**Table of distance to the site's neighbours and change in volume per atom for point defects in crystals that contain silicon**

The data set covers 18 point defects in crystals that contain silicon. For each of them the table gives the distance to the site's neighbours and change in volume per atom, calculated with GFN1-xTB in tblite 0.8.0.

```
crystal    crystal structure                                                               defect  mean distance to neighbours (Å)  change in volume (%)
Si2Ge3Sn               I-4m2    As-doped, +1% biaxial strain in the (001) plane, cell of 30 atoms                            2.548                   0.0
Si2Sn                   F222                      10% Bi, +1.6% biaxial strain in the (110) plane                            2.677                   0.2
Si4SnC5                  R3m                                                                 5% N                            1.952                  -0.4
Si3Ge4Sn                Amm2                                            C-doped, cell of 32 atoms                            2.093                  -4.2
Si3Ge2                  R-3m                                           In-doped, cell of 30 atoms                            2.680                   0.2
SiGe                    Amm2  Ga-doped, −1.2% biaxial strain in the (100) plane, cell of 32 atoms                            2.509                   0.5
SiGe3                   C2/m   P-doped, +1% biaxial strain in the (11-20) plane, cell of 32 atoms                            2.502                   0.6
Si2Ge3                   R3m                                                              16.7% P                            2.410                  -2.1
Si3Sn                   P2/m                                                              8.33% P                            2.506                  -2.9
Si4GeSn                 P3m1                                           Ga-doped, cell of 36 atoms                            2.470                  -0.5
Si5GeSn4                 R3m                                                                20% P                            2.499                  -0.6
Si5Ge6Sn                P3m1                                           Ga-doped, cell of 36 atoms                            2.520                   0.5
SiC                    I-4m2   B-doped, −1.2% biaxial strain in the (001) plane, cell of 32 atoms                            1.743                  -1.6
Si3Ge3Sn4               Imm2                                                               25% Al                            2.526                  -3.3
SiGe5Sn2                 I-4                                            P-doped, cell of 32 atoms                            2.454                  -0.1
Si4PbC5                 P3m1                                                                 5% B                            2.022                   1.0
Si2GeC                 P-4m2                                                               25% Ga                            2.511                   5.3
Si3Ge3Sn2                 Cm                                                             12.5% As                            2.552                  -1.2
```

The change in volume per atom ranges from -4.2 % for C-doped Si3Ge4Sn up to 5.3 % for Si2GeC with 25% Ga. Knowing the distance to the site's neighbours of a crystal in this table tells little about its change in volume per atom.